### Calculated minimum direct gaps of crystals that contain oxygen

The table below lists the minimum direct gaps of 14 crystals that contain oxygen, calculated with r2SCAN in VASP. All structures were first relaxed with PBEsol and then used unchanged in the calculations. Unlike the other columns, the mean atomic mass requires no calculation, as it is fixed by the formula.

| crystal | structure | minimum direct gap (eV) | mean atomic mass (u) |
|---|---|---|---|
| LaPO4 | I4_1/amd | 5.74 | 39.0 |
| SrHfO3 | cubic perovskite | 4.68 | 62.8 |
| LaYAl2O6 | I-42m | 4.22 | 37.8 |
| ZnSiO3 | Ibam | 4.10 | 28.3 |
| Hf2SnPb3O9 | P3m1 | 3.51 | 82.8 |
| Na2NbNO6 | R32 | 2.57 | 24.9 |
| BaTi2SnO6 | P4/mmm | 1.79 | 44.8 |
| TiMnO3 | R-3 | 1.77 | 30.2 |
| TaPb2AsO6 | Amm2 | 1.72 | 76.6 |
| La2Pt2O7 | Fd-3m | 1.63 | 70.9 |
| Mg3Cd2O5 | I-4m2 | 1.35 | 37.8 |
| ScCuW2O8 | P2 | 1.06 | 50.3 |
| InCuW2O8 | P2 | 0.77 | 56.2 |
| NaZr2InO6 | P4/mmm | 0.70 | 41.6 |

The minimum direct gap does not appear to follow the mean atomic mass in any consistent way here.